Calculated effective hole mass and band gap of crystals that contain sulfur

For 10 crystals that contain sulfur, we collect here the effective hole mass and band gap as calculated with LDA using PySCF 2.15.1. Before these calculations, all structures were relaxed with r2SCAN.

\begin{tabular}{lrrr}
\hline
crystal & structure & hole mass (mₑ) & band gap (eV) \\
\hline
Ag6AsPS6 & R3 & 0.581 & 1.01 \\
SrCa2S3 & P-3m1 & 0.466 & 2.37 \\
Pb4TeSeS2 & Fmm2 & 0.134 & 0.41 \\
ZrSO & half-Heusler & 0.578 & 1.04 \\
LiAlS2 & P6\_3/mmc & 0.733 & 1.81 \\
Ag3AsS3 & R3c & 0.558 & 0.96 \\
Ag3PS3 & R3c & 0.581 & 1.09 \\
AlAuS2 & P6\_3/mmc & 0.604 & 1.51 \\
GaTlS2 & I4/mcm & 0.723 & 0.44 \\
AlCdS2Cl & P2/m & 0.907 & 1.04 \\
\hline
\end{tabular}

For these crystals, the effective hole mass and the band gap appear to vary independently of each other. At one end of the range sits SrCa2S3, with a band gap of 2.37 eV. At the other end is Pb4TeSeS2, with 0.41 eV. LiAlS2 and GaTlS2 have nearly the same effective hole mass (0.733 mₑ and 0.723 mₑ), yet their band gap values differ clearly, at 1.81 eV and 0.44 eV.

The band gaps here come from LDA, which usually gives smaller values than are measured.